For 13 crystals of three elements, the minimum optical phonon frequency, mean nearest-neighbour distance, maximum zone-centre phonon frequency without LO shift and density were obtained from PET-OMat-S calculations carried out in UPET 0.3.1, and the results are compiled below.

```
crystal     structure  min. optical phonon at Γ (cm⁻¹)  mean nearest-neighbour distance (Å)  max. phonon at Γ, no LO shift (cm⁻¹)  density (g/cm³)
CoNi2Pd         F-43m                              153                               2.5121                                   226            9.618
ScNbSi2        Pmn2_1                              142                               2.5497                                   403            4.840
YInN2            P3m1                              101                               2.2128                                   520            5.604
CoNi4Si10        Immm                               87                               2.3247                                   394            4.839
CoPtW6           Pm-3                               76                               2.5403                                   253           18.164
CaPd2P2        I4/mmm                               60                               2.4971                                   424            6.158
SiGeSn2    I2_12_12_1                               54                               2.5692                                   339            4.894
Au3SiSn3           Cm                               33                               2.7001                                   245            9.866
Ni3Ag3Sn2         R3m                               29                               2.6521                                   191            9.502
Ti5VC4          P-3m1                              -47                               2.0847                                   666            4.667
P2TeO8           Pnnm                              -54                               1.5857                                  1290            3.719
In2GeS4         I-4m2                             -134                               2.5494                                   301            4.581
MoSO6          P4/mbm                             -544                               1.7636                                   967            4.178
```

As a general tendency, crystals whose maximum zone-centre phonon frequency without LO shift is higher have a smaller mean nearest-neighbour distance. An exception is provided by SiGeSn2 and CoNi2Pd: SiGeSn2 has the higher maximum zone-centre phonon frequency without LO shift (339 cm⁻¹ against 226 cm⁻¹), yet its mean nearest-neighbour distance is larger (2.5692 Å against 2.5121 Å). Negative entries in the table denote imaginary phonon frequencies, which indicate that the structure is not stable in this form.